Calculated transverse speed of sound, bulk modulus and mean nearest-neighbour distance of crystals of space group Fm-3m

Calculations with LDA in SIESTA provided the transverse speed of sound, bulk modulus and mean nearest-neighbour distance of the 15 crystals of space group Fm-3m in the table. It cannot be concluded from these calculations that all of the crystals can be made. Some have not been realized outside computation.

| crystal | transverse speed of sound (km/s) | bulk modulus (GPa) | mean nearest-neighbour distance (Å) |
|---|---|---|---|
| BaSrTi2O6 | 4.70 | 195.64 | 2.1152 |
| Cs2InAgCl6 | 1.90 | 40.25 | 2.7357 |
| Li3In | 2.47 | 32.09 | 2.7967 |
| Ba2LiBrO6 | 3.20 | 107.55 | 2.0572 |
| KBa2BrO6 | 2.96 | 97.47 | 2.0888 |
| Ba2ZrTaO6 | 3.64 | 191.61 | 2.1891 |
| Ba2TiSnO6 | 4.09 | 178.07 | 2.1439 |
| Sr2SiGeO6 | 5.01 | 205.01 | 1.9777 |
| Ba2CaMoO6 | 3.60 | 136.20 | 2.1451 |
| Cs2NbSbO6 | 4.18 | 170.13 | 2.1941 |
| Sr2VAlO6 | 4.90 | 198.10 | 2.0262 |
| Cs2CdPbF6 | 1.93 | 67.52 | 2.4103 |
| K2InAgCl6 | 1.56 | 39.22 | 2.7140 |
| Nb3Ag | 2.05 | 192.12 | 2.8104 |
| SrCaTi2O6 | 5.19 | 205.05 | 2.0776 |

In general, the transverse speed of sound is higher where the bulk modulus is higher. One deviation concerns Nb3Ag and Ba2CaMoO6: with 192.12 GPa against 136.20 GPa, Nb3Ag has the higher bulk modulus, yet its transverse speed of sound, 2.05 km/s, is lower than the 3.60 km/s of Ba2CaMoO6. The bulk modulus is almost equal for BaSrTi2O6 and Nb3Ag, at 195.64 GPa and 192.12 GPa. The transverse speed of sound, in contrast, is 4.70 km/s for BaSrTi2O6 and 2.05 km/s for Nb3Ag. Grouping the table by whether the crystals contain indium gives a mean bulk modulus of 37.19 GPa for those 3 crystals and 162.04 GPa for the others.